Calculated density and volume per atom of crystals that contain arsenic

For 7 crystals that contain arsenic, the density and volume per atom have been calculated with PBE, using VASP 6.6.1. The results are collected in the table below. Unlike the other columns, the mean atomic mass was not calculated but derived from the formula.

```json
[
  {"crystal": "AlGaBAs3 (P3m1)", "density (g/cm³)": 4.5, "mean atomic mass (u)": 55, "volume per atom (Å³)": 20.362},
  {"crystal": "AlGaIn2AsP3 (R3m)", "density (g/cm³)": 4.2, "mean atomic mass (u)": 62, "volume per atom (Å³)": 24.261},
  {"crystal": "Y2AsTe2S (P-3m1)", "density (g/cm³)": 5.8, "mean atomic mass (u)": 90, "volume per atom (Å³)": 25.600},
  {"crystal": "NaScBi2As2 (Pmm2)", "density (g/cm³)": 6.7, "mean atomic mass (u)": 106, "volume per atom (Å³)": 26.332},
  {"crystal": "RbCd4As3 (R-3m)", "density (g/cm³)": 5.6, "mean atomic mass (u)": 95, "volume per atom (Å³)": 28.242},
  {"crystal": "GaInSbAs (P3m1)", "density (g/cm³)": 5.3, "mean atomic mass (u)": 95, "volume per atom (Å³)": 30.045},
  {"crystal": "In5Sb2As2P (Imm2)", "density (g/cm³)": 5.3, "mean atomic mass (u)": 100, "volume per atom (Å³)": 31.523}
]
```

Among all entries, the volume per atom is largest for In5Sb2As2P, with 31.523 Å³, and smallest for AlGaBAs3, with 20.362 Å³. On the whole, volume per atom and mean atomic mass move in the same direction across the table, although individual crystals depart from this. One departure from the trend concerns GaInSbAs and NaScBi2As2. With a volume per atom of 30.045 Å³, GaInSbAs lies above NaScBi2As2 at 26.332 Å³, but its mean atomic mass, 95 u, is lower than that of NaScBi2As2, 106 u. A distinction can be drawn between the 3 crystals that contain indium, with a mean volume per atom of 28.610 Å³, and the rest, with 25.134 Å³. These calculations leave open whether all of the crystals can actually be made, and some of them have so far existed only on paper.